## Calculated Fermi velocity and volume per atom of crystals of space group I4/mmm

The Fermi velocity and volume per atom of 10 crystals of space group I4/mmm are listed below. They were computed with VASP, using r2SCAN.

| crystal | mean Fermi velocity (×10⁵ m/s) | volume per atom (Å³) |
|---|---|---|
| HfCu2 | 2.7 | 14.79 |
| VNi3 | 2.9 | 10.88 |
| Al3Mo | 3.6 | 14.87 |
| GaRu3 | 3.7 | 13.70 |
| TaNi2 | 4.5 | 12.93 |
| HfPt2 | 4.5 | 17.11 |
| TiMo2 | 4.9 | 15.75 |
| Nb2Mo | 5.4 | 17.11 |
| AlAu2 | 12.3 | 16.36 |
| Al2Cd | 14.0 | 18.20 |

The volume per atom ranges from 10.88 Å³ for VNi3 to 18.20 Å³ for Al2Cd. As a tendency, the volume per atom is larger in crystals whose Fermi velocity is higher. This does not hold for every pair. The tendency fails for TaNi2 and Al3Mo. Of the two, TaNi2 has the higher Fermi velocity, with 4.5 ×10⁵ m/s against 3.6 ×10⁵ m/s. But the volume per atom of TaNi2 is smaller: 12.93 Å³ against 14.87 Å³.